**Calculated elastic constant C13, elastic constant C33, Young's modulus and minimum direct gap of crystals that contain selenium**

For each of 8 crystals that contain selenium, the table gives the elastic constant C13, elastic constant C33, Young's modulus and minimum direct gap as calculated with optB88-vdW in CP2K 2026.2.

| crystal | structure | C13 (GPa) | C33 (GPa) | Young's modulus (GPa) | minimum direct gap (eV) |
|---|---|---|---|---|---|
| GaInSe2 | P-6m2 | 11 | 46.19 | 41.5 | 0.240 |
| Bi2Te2Se | R-3m | 19 | 33.42 | 45.2 | 0.198 |
| Sc2Te2Se | R-3m | 13 | 43.10 | 50.0 | 1.039 |
| As2Te2Se | R-3m | 20 | 35.48 | 53.6 | 0.465 |
| SiSeS | P3m1 | 11 | 37.14 | 68.7 | 1.460 |
| GeSn2Te2Se | P-3m1 | 30 | 68.45 | 72.5 | 0.250 |
| WMoSe2S2 | P3m1 | 12 | 53.38 | 87.2 | 1.329 |
| Mo2SeS3 | P3m1 | 13 | 56.39 | 89.3 | 1.166 |

The largest minimum direct gap in the table belongs to SiSeS, at 1.460 eV, and the smallest to Bi2Te2Se, at 0.198 eV. Where the Young's modulus is higher, the minimum direct gap is generally larger too. The tendency does not hold for GeSn2Te2Se and Sc2Te2Se. Here the crystal with the higher Young's modulus, GeSn2Te2Se (72.5 GPa against 50.0 GPa), has the smaller minimum direct gap (0.250 eV against 1.039 eV).